# Calculated work function and maximum atomic spin moment for films with (11-20) faces

For 9 films with (11-20) faces, the work function and maximum atomic spin moment were computed at the r2SCAN level with VASP 6.6.1. The values are given in the table. Prior to these calculations, the structures were relaxed with PBEsol.

| crystal | crystal structure | film | work function (eV) | max. spin moment of an atom (μB) |
|---|---|---|---|---|
| MnAlPt(11-20) | P6_3/mmc | 6.4 Å | 4.7 | 4.02 |
| CrTe(11-20) | NiAs type | 8.1 Å | 4.4 | 3.94 |
| MnSb(11-20) | NiAs type | 6.0 Å | 4.4 | 3.83 |
| Cr2SbTe(11-20) | P-6m2 | 8.0 Å | 4.6 | 3.75 |
| CrCuSe2(11-20) | R3m | 7.4 Å | 5.0 | 3.36 |
| FeNi(11-20) | WC type | 6.2 Å | 4.2 | 3.16 |
| CoCuPt(11-20) | P3m1 | 5.3 Å | 4.7 | 2.10 |
| CoNi(11-20) | WC type | 8.6 Å | 4.4 | 2.09 |
| NiCu(11-20) | R-3m | 6.2 Å | 4.4 | 0.81 |

No clear relation between the maximum atomic spin moment and the work function was found in this table. Among these crystals, the maximum atomic spin moment was largest for MnAlPt(11-20), with 4.02 μB, and smallest for NiCu(11-20), with 0.81 μB.